**Formation energy, density and minimum optical phonon frequency of crystals that contain carbon**

I ran MACE-MPA-0 calculations in MACE for 16 crystals that contain carbon. The table gives their formation energy, density and minimum optical phonon frequency.

```
crystal,structure,formation energy (eV/atom),density (g/cm³),min. optical phonon at Γ (cm⁻¹)
HfFe2C,Heusler,0.81,11.085,-362.82
ZrSiC2,Pmm2,0.36,4.945,103.03
VWC2,R3m,0.17,9.139,85.97
Si6C5,C2/m,0.61,3.563,131.00
TaNb2C3,Cmmm,-0.58,9.823,113.86
HfSiSnC,Pmm2,0.29,7.810,50.91
Ti2NbCN2,P-3m1,-1.28,6.239,120.16
TiNbC2,P4/mmm,-0.74,6.334,212.12
TiCrC2,R-3m,-0.47,5.774,151.18
HfTaC2,P4/mmm,-0.87,13.503,139.98
Ta2Nb4C3,Cm,-0.56,10.165,114.77
Hf2Nb3C5,R-3m,-0.76,9.789,86.26
TiTaNbC3,Imm2,-0.74,9.078,143.28
Ta4VC5,C2/m,-0.60,12.816,101.39
Ti2Mo2CN,Cmmm,-0.74,7.002,-62.04
Zr5P3C2,R-3m,-1.12,5.960,88.78
```

Knowing the density of a crystal here tells you little about its minimum optical phonon frequency. The phonon frequencies are listed in the table. Imaginary frequencies appear there with a negative sign. A structure with such a frequency is not stable in this form.